Point defects in crystals that contain tin compared by density of states near the Fermi level, change in volume per atom and distance to the site's neighbours

This table covers 11 point defects in crystals that contain tin and gives density of states near the Fermi level, change in volume per atom and distance to the site's neighbours for each. The values come from HSE06 calculations run in the unnamed plane-wave code.

| crystal | crystal structure | defect | DOS within 0.4 eV of the Fermi level (states/eV per atom) | change in volume (%) | mean distance to neighbours (Å) |
|---|---|---|---|---|---|
| Nb4Sn3 | I4/mmm | Ga-doped, cell of 35 atoms | 0.43 | −0.8 | 3.1312 |
| Pd5GeSn | P4/mmm | Mg-doped, cell of 28 atoms | 0.17 | −0.5 | 2.8309 |
| Ti2Sn | P6_3/mmc | 6.25% Sb | 0.55 | −0.1 | 2.9073 |
| PtSn2 | fluorite | Au-doped, cell of 24 atoms | 0.31 | 1.5 | 2.8685 |
| Ba5Ga5Sn | P-6m2 | As-doped, cell of 44 atoms | 0.24 | −1.2 | 3.4129 |
| Au5Sn | R32 | 20% Ga | 0.24 | 3.9 | 3.0883 |
| Cu3Sn | P6_3/mmc | 16.7% Mn | 0.21 | 4.7 | 2.7757 |
| In3Au4Sn3 | P3m1 | 25% Pt | 0.29 | −3.0 | 2.7721 |
| V3Sn | Pm-3n | 16.7% Mo | 0.70 | 1.5 | 2.8617 |
| Pt2Sn3 | P6_3/mmc | 4.17% Al | 0.26 | −0.9 | 2.9676 |
| IrSn2 | fluorite | Bi-doped, cell of 24 atoms | 0.35 | 1.1 | 2.8047 |

At the top for density of states near the Fermi level stands V3Sn with 16.7% Mo, with 0.70 states/eV per atom. At the bottom stands Mg-doped Pd5GeSn, with 0.17 states/eV per atom. Across these rows, distance to the site's neighbours and density of states near the Fermi level vary without a clear pattern.